Calculations with r2SCAN in VASP 6.6.1 supplied the effective hole mass and formation energy of the 8 crystals of space group P1 shown in the table. The column for mean atomic mass reflects only the formula of each crystal, not any calculated property.

| crystal | hole mass (mₑ) | formation energy (eV/atom) | mean atomic mass (u) |
|---|---|---|---|
| Zr3HfO8 | 1.90 | −3.834 | 48.35 |
| Cs3P2Br4Cl5 | 1.09 | −1.340 | 68.40 |
| ZrSnTeS3 | 3.70 | −0.784 | 72.29 |
| Pb2BiSb3S6O6 | 1.49 | −0.783 | 70.95 |
| Zn3Cd8HgSe10S2 | 0.27 | −0.728 | 89.58 |
| AlCd2AgTe4 | 0.51 | −0.464 | 108.76 |
| GeSnTeS3 | 0.95 | −0.325 | 69.19 |
| Si5C7 | 0.36 | 0.740 | 18.71 |

Of all entries, the largest effective hole mass belongs to ZrSnTeS3 (3.70 mₑ) and the smallest effective hole mass to Zn3Cd8HgSe10S2 (0.27 mₑ). As the effective hole mass increases, the formation energy tends to decrease. One departure from the trend concerns GeSnTeS3 and Zn3Cd8HgSe10S2. The effective hole mass is 0.95 mₑ for GeSnTeS3 and 0.27 mₑ for Zn3Cd8HgSe10S2, while the formation energy is −0.325 eV/atom and −0.728 eV/atom respectively, so the formation energy of GeSnTeS3 is higher.